# Films with (010) faces: computed electron affinity, minimum direct gap and ionisation energy

Calculated values of the electron affinity, minimum direct gap and ionisation energy are reported for 17 films with (010) faces. All calculations were performed with VASP at the PBEsol level. The crystal structures were not relaxed in these calculations but taken from a prior relaxation with PBE.

| crystal | crystal structure | film | electron affinity (eV) | minimum direct gap (eV) | ionisation energy (eV) |
|---|---|---|---|---|---|
| AgBiS(010) | Pnma | 4.4 Å | 4.617 | 0.601 | 5.1 |
| Si7Ge(010) | Cmm2 | 14.2 Å, H-capped | 4.027 | 0.602 | 4.4 |
| Si3Ge3SnC(010) | Cm | 3.8 Å | 4.245 | 0.836 | 4.9 |
| Si3GeSn2(010) | Cm | 8.2 Å, H-capped | 3.684 | 0.843 | 4.5 |
| BaAg2SnSe4(010) | I222 | 11.6 Å | 4.301 | 1.049 | 5.4 |
| GeSnN2(010) | Ima2 | 11.7 Å | 3.929 | 1.084 | 4.5 |
| Ge3TeSeS(010) | Cm | 4.0 Å | 4.155 | 1.121 | 5.1 |
| LiBC5(010) | Amm2 | 11.5 Å | 5.017 | 1.132 | 5.3 |
| Sn2Pb3S5(010) | C2/m | 8.4 Å | 3.484 | 1.183 | 4.6 |
| Al2GaIn2As5(010) | Cm | 8.4 Å | 3.984 | 1.196 | 5.1 |
| GaInS3(010) | Cm | 5.7 Å | 4.709 | 1.276 | 6.0 |
| Li2PdO2(010) | Immm | 5.7 Å | 3.284 | 1.291 | 4.2 |
| ZnGeN2(010) | Pna2_1 | 13.0 Å | 4.536 | 1.496 | 6.0 |
| ZnBe3TeSe2S(010) | Cm | 15.2 Å | 4.112 | 1.638 | 5.8 |
| Li4SiGeS6(010) | Cm | 11.8 Å | 3.596 | 2.464 | 6.0 |
| Ta2O5(010) | Cmmm | 6.6 Å | 3.844 | 2.849 | 5.7 |
| CaMgF4(010) | Cmmm | 14.3 Å | 2.597 | 5.771 | 8.3 |

The largest minimum direct gap is found for CaMgF4(010) (5.771 eV), the smallest for AgBiS(010) (0.601 eV). In most cases, the ionisation energy is higher where the minimum direct gap is larger. An exception is provided by Li2PdO2(010) and AgBiS(010): Li2PdO2(010) has the larger minimum direct gap (1.291 eV against 0.601 eV), yet its ionisation energy is lower (4.2 eV against 5.1 eV). A close match in minimum direct gap between GaInS3(010) (1.276 eV) and Li2PdO2(010) (1.291 eV) is not reflected in the ionisation energy, which amounts to 6.0 eV and 4.2 eV, respectively.